Computed maximum gap near the Fermi level, distance to the site's neighbours and change in volume per atom for point defects in crystals that contain indium

The maximum gap near the Fermi level, distance to the site's neighbours and change in volume per atom shown here for 11 point defects in crystals that contain indium come from r2SCAN calculations run in the unnamed code.

\begin{tabular}{lrrrrr}
\hline
crystal & crystal structure & defect & max. gap near the Fermi level (eV) & mean distance to neighbours (Å) & change in volume (\%) \\
\hline
In2AsP & R3m & Se-doped, cell of 28 atoms & 0.46 & 2.7370 & 1.473 \\
InS & Pnnm & Hg-doped, cell of 32 atoms & 1.36 & 2.6898 & -2.856 \\
Ga3InAs4 & P-43m & Sn-doped, cell of 32 atoms & 0.33 & 2.6618 & 2.517 \\
AgInTe2 & I-42d & Zn-doped, cell of 32 atoms & 0.63 & 2.6586 & -1.849 \\
AlIn3P4 & P-42m & 12.5\% Se, −2.4\% biaxial strain in the (001) plane & 1.25 & 2.6549 & 2.064 \\
InAgS2 & Fdd2 & Hg-doped, −1\% biaxial strain in the (110) plane, cell of 32 atoms & 0.61 & 2.6199 & 1.210 \\
In2Ag2Se3S & C2 & Cd-doped, cell of 32 atoms & 0.55 & 2.6136 & -0.270 \\
GaInAsP & I2\_12\_12\_1 & 25\% Cd & 0.87 & 2.5878 & -0.333 \\
ScInN2 & R-3m & Mg-doped, +1.6\% biaxial strain in the (0001) plane, cell of 28 atoms & 2.37 & 2.3244 & -0.603 \\
MgInAg2F7 & Imma & Tl-doped, cell of 44 atoms & 1.46 & 2.1746 & 0.742 \\
ScAl2InN4 & I-4 & Zr-doped, cell of 32 atoms & 2.88 & 2.0934 & 1.194 \\
\hline
\end{tabular}

- The maximum gap near the Fermi level ranges from 0.33 eV for Sn-doped Ga3InAs4 up to 2.88 eV for Zr-doped ScAl2InN4.
- The maximum gap near the Fermi level and the distance to the site's neighbours mostly move in opposite directions, so a larger maximum gap near the Fermi level usually means a smaller distance to the site's neighbours.
- Compare Hg-doped InS with Cd-doped In2Ag2Se3S. Although the maximum gap near the Fermi level of Hg-doped InS is larger (1.36 eV against 0.55 eV), its distance to the site's neighbours is larger, at 2.6898 Å against 2.6136 Å.
- The mean maximum gap near the Fermi level is 0.55 eV across the 3 crystals that contain arsenic, compared with 1.39 eV across the others.